Calculated bulk modulus, shear modulus and minimum optical phonon frequency of crystals of space group Pm

This section reports bulk modulus, shear modulus and minimum optical phonon frequency of 12 crystals of space group Pm, computed with SevenNet-0 in SevenNet 0.13.0. Mean atomic masses follow from the formula of each crystal and are not results of the calculations.

| crystal | bulk modulus (GPa) | mean atomic mass (u) | shear modulus (GPa) | min. optical phonon at Γ (cm⁻¹) |
|---|---|---|---|---|
| Na2PNO6 | 14.97 | 18.7 | 6.25 | 26 |
| GdY3Ga4O12 | 170.33 | 44.7 | 71.15 | 82 |
| Si3Ge2SnC2 | 97.21 | 46.5 | 36.99 | 76 |
| Ti2Al5CoCuIr | 143.69 | 54.5 | 28.63 | 54 |
| NiRu3Si4 | 185.57 | 59.3 | 58.44 | 99 |
| NiPdRu2Si4 | 180.02 | 59.9 | 53.22 | 91 |
| Fe6Co2Ni3Pt | 173.31 | 68.7 | 52.33 | 94 |
| ZrHf2TiSi4 | 146.54 | 76.1 | 61.69 | 89 |
| Co3IrSiGe | 167.00 | 78.3 | 34.96 | 59 |
| TiTaSiGe | 146.07 | 82.4 | 46.35 | 74 |
| Ga3InSb2As2 | 42.19 | 89.7 | 17.02 | 43 |
| Ge3Sn2Pb3 | 37.15 | 134.6 | 7.68 | 25 |

The highest minimum optical phonon frequency in the table belongs to NiRu3Si4 (99 cm⁻¹), the lowest to Ge3Sn2Pb3 (25 cm⁻¹). In general, the bulk modulus is higher where the minimum optical phonon frequency is higher. The relation is a tendency, not a rule. A counterexample is Si3Ge2SnC2 against Co3IrSiGe: its minimum optical phonon frequency is higher (76 cm⁻¹ against 59 cm⁻¹), but its bulk modulus of 97.21 GPa is lower than the 167.00 GPa of Co3IrSiGe.